**Point defects in crystals that contain silicon and their maximum gap near the Fermi level and defect formation energy**

The table we put together listed the maximum gap near the Fermi level and defect formation energy of 9 point defects in crystals that contain silicon, all calculated with LDA in Quantum ESPRESSO.

| crystal | crystal structure | defect | max. gap near the Fermi level (eV) | defect formation energy (eV) |
|---|---|---|---|---|
| La2Si3O9 | P6_3/m | La vacancy, cell of 27 atoms | 4.4 | 15.778 |
| ZrSi5N8 | I-4 | Si vacancy (site 2 of 2), cell of 27 atoms | 2.3 | 8.432 |
| Si5GeN8 | Pm | N vacancy (site 8 of 8), cell of 27 atoms | 1.5 | 5.958 |
| SiC | zinc blende | C vacancy, cell of 53 atoms | 1.4 | 3.813 |
| SiGe3Se4S4 | P1 | S vacancy (site 4 of 4), cell of 35 atoms | 1.1 | 1.402 |
| SiGeSe2S2 | C2 | Si vacancy, cell of 29 atoms | 0.9 | 3.427 |
| ZnSiN2 | P3m1 | Si interstitial, cell of 37 atoms | 0.8 | 3.705 |
| Si2Ge3SnN8 | Pm | N vacancy (site 4 of 8), cell of 27 atoms | 0.6 | 1.896 |
| Sr4SiIBr3 | P-43m | Br-on-Si antisite, cell of 36 atoms | 0.3 | -2.749 |

On the whole, defect formation energy and maximum gap near the Fermi level moved together here. Where the defect formation energy was higher, the maximum gap near the Fermi level was mostly larger. One exception was the Si interstitial in ZnSiN2 against the S vacancy in SiGe3Se4S4. The Si interstitial in ZnSiN2 had the higher defect formation energy (3.705 eV against 1.402 eV), yet its maximum gap near the Fermi level was smaller, 0.8 eV against 1.1 eV. The La vacancy in La2Si3O9 stood out with the largest maximum gap near the Fermi level of the set, 4.4 eV, and the Br-on-Si antisite in Sr4SiIBr3 with the smallest maximum gap near the Fermi level, 0.3 eV. We treated the defects as neutral. Their energies assumed that atoms were exchanged with the pure elements.